Calculated values: mean nearest-neighbour distances of crystals of four elements

This table covers 16 crystals of four elements. Their mean nearest-neighbour distances were obtained from calculations with PET-OMAD-S in UPET. The mean atomic mass is not a calculated result but follows directly from the chemical formula.

| crystal | mean nearest-neighbour distance (Å) | mean atomic mass (u) |
|---|---|---|
| TaNb2VO10 (Cm) | 1.853 | 41 |
| Cs2MgSbI (Cc) | 3.207 | 108 |
| SrScSi2Sn2 (Amm2) | 2.867 | 71 |
| Hf2WSiC4 (P3m1) | 2.000 | 77 |
| LuYBiAs (R3m) | 2.911 | 137 |
| AlGaIn2N4 (Ama2) | 1.959 | 48 |
| Sc2ZnSnN4 (Pm) | 2.049 | 41 |
| Si2GeSnO8 (Immm) | 1.825 | 31 |
| Ti2NbC2N (I4mm) | 2.114 | 38 |
| YAgSeO (R3m) | 2.436 | 73 |
| NbMoCN (P3m1) | 2.180 | 54 |
| Mg2CdHg2Te5 (C222_1) | 2.798 | 120 |
| LuScIn2N4 (Cm) | 2.278 | 63 |
| TaPb2AsO6 (Amm2) | 1.965 | 77 |
| TaWMo3P5 (P3m1) | 2.449 | 81 |
| Al2Ga2AsP3 (Amm2) | 2.372 | 45 |

A larger mean nearest-neighbour distance tends to go with a higher mean atomic mass, although not in every case. Take Al2Ga2AsP3 and TaPb2AsO6. The mean nearest-neighbour distance of Al2Ga2AsP3 is larger, 2.372 Å against 1.965 Å, but its mean atomic mass, 45 u, is lower than that of TaPb2AsO6, 77 u. Ti2NbC2N is a further exception when compared with AlGaIn2N4. Its mean nearest-neighbour distance is larger, 2.114 Å versus 1.959 Å, but its mean atomic mass is lower, 38 u versus 48 u.